# Computed change in volume per atom and distance to the site's neighbours for point defects in crystals that contain molybdenum

The table below lists the change in volume per atom and distance to the site's neighbours of 7 point defects in crystals that contain molybdenum, all calculated with r2SCAN+rVV10 in the unnamed code.

```
crystal     crystal structure                      defect  change in volume (%)  mean distance to neighbours (Å)
MoTe2                P6_3/mmc  Pb-doped, cell of 24 atoms                 4.224                           3.0140
W3MoTe4Se4                 Pm  Sb-doped, cell of 24 atoms                 2.383                           2.9346
Al8NiCuMo2             P4/mmm  Cd-doped, cell of 24 atoms                 1.410                           2.8635
MoS2                 P6_3/mmc  Li-doped, cell of 24 atoms                 0.678                           2.4572
MoO3                   P2_1/m                     8.33% F                -0.545                           2.0587
WMo3Te7Se                P3m1   P-doped, cell of 48 atoms                -0.789                           2.3870
WMoTeSe3                   Cm  As-doped, cell of 24 atoms                -0.828                           2.5062
```

There is a general tendency for the distance to the site's neighbours to be larger in crystals whose change in volume per atom is larger. Exceptions exist. Take MoO3 with 8.33% F: its change in volume per atom, -0.545 %, is larger than that of As-doped WMoTeSe3, -0.828 %. Yet its distance to the site's neighbours, 2.0587 Å, is smaller than that of As-doped WMoTeSe3, 2.5062 Å. At the top end of the change in volume per atom range sits Pb-doped MoTe2 with 4.224 %, and at the bottom end sits As-doped WMoTeSe3 with -0.828 %.